### Point defects in crystals that contain zinc: distance to the site's neighbours, change in volume per atom and maximum gap near the Fermi level

This table holds calculated distance to the site's neighbours, change in volume per atom and maximum gap near the Fermi level for 10 point defects in crystals that contain zinc. The method is PBEsol, and the program is the unnamed code.

\begin{tabular}{lrrrrr}
\hline
crystal & crystal structure & defect & mean distance to neighbours (Å) & change in volume (\%) & max. gap near the Fermi level (eV) \\
\hline
Zn5CdTe3Se3 & P3m1 & Bi-doped, cell of 36 atoms & 2.64 & 1.263 & 0.260 \\
Cu2ZnSnS4 & I-4 & B-doped, cell of 32 atoms & 1.98 & -5.024 & 0.419 \\
ZnTe & P6\_422 & 16.7\% Hg & 2.93 & 3.248 & 0.526 \\
ZnSnP2 & I-42d & Ti-doped, cell of 40 atoms & 2.39 & -0.842 & 0.752 \\
ZnGeP2 & I-42d & Cu-doped, cell of 40 atoms & 2.25 & -0.769 & 0.933 \\
MgZn2Te2Se & Cm & 16.7\% Cl & 2.78 & 1.872 & 0.970 \\
Zn2SeS & P3m1 & Cd-doped, cell of 36 atoms & 2.53 & 1.390 & 1.441 \\
ZnS & P6\_3mc & W-doped, cell of 48 atoms & 2.31 & 0.422 & 1.474 \\
MgZnO2 & P-4m2 & Al-doped, cell of 32 atoms & 1.80 & 0.051 & 1.811 \\
Mg2ZnSe2S & Cmc2\_1 & Cu-doped, cell of 48 atoms & 2.34 & -0.345 & 2.080 \\
\hline
\end{tabular}

The change in volume per atom ranges from -5.024 % for B-doped Cu2ZnSnS4 up to 3.248 % for ZnTe with 16.7% Hg. Crystals with a larger distance to the site's neighbours mostly have a larger change in volume per atom too. Compare Ti-doped ZnSnP2 and Al-doped MgZnO2. The distance to the site's neighbours of Ti-doped ZnSnP2 is larger, 2.39 Å against 1.80 Å, but its change in volume per atom is smaller: -0.842 % against 0.051 %.